### Table of density of states near the Fermi level and distance to the site's neighbours for point defects in crystals that contain palladium

The table lists the density of states near the Fermi level and distance to the site's neighbours of 6 point defects in crystals that contain palladium, all calculated with HSEsol in the unnamed code.

```
crystal,crystal structure,defect,DOS within 0.4 eV of the Fermi level (states/eV per atom),mean distance to neighbours (Å)
ScInPdPt,F-43m,"Cd-doped, cell of 32 atoms",0.38,2.8226
Cu2AuPd6Sn3,Pmmm,25% Ga,0.32,2.7977
TaPd3,I4/mmm,"Au-doped, cell of 36 atoms",0.27,2.7765
Pd,fcc,"As-doped, cell of 27 atoms",1.15,2.7082
Cu3Pd,Cu3Au type,3.7% Au,0.24,2.6550
Pd2Si,P-62m,"Ni-doped, cell of 27 atoms",0.17,2.3082
```

As-doped Pd shows the highest density of states near the Fermi level in the table (1.15 states/eV per atom), Ni-doped Pd2Si the lowest (0.17 states/eV per atom). On the whole, the density of states near the Fermi level is higher where the distance to the site's neighbours is larger. A departure from this is found for Cu2AuPd6Sn3 with 25% Ga and As-doped Pd. Although the distance to the site's neighbours of Cu2AuPd6Sn3 with 25% Ga is larger (2.7977 Å versus 2.7082 Å), its density of states near the Fermi level is lower (0.32 states/eV per atom versus 1.15 states/eV per atom).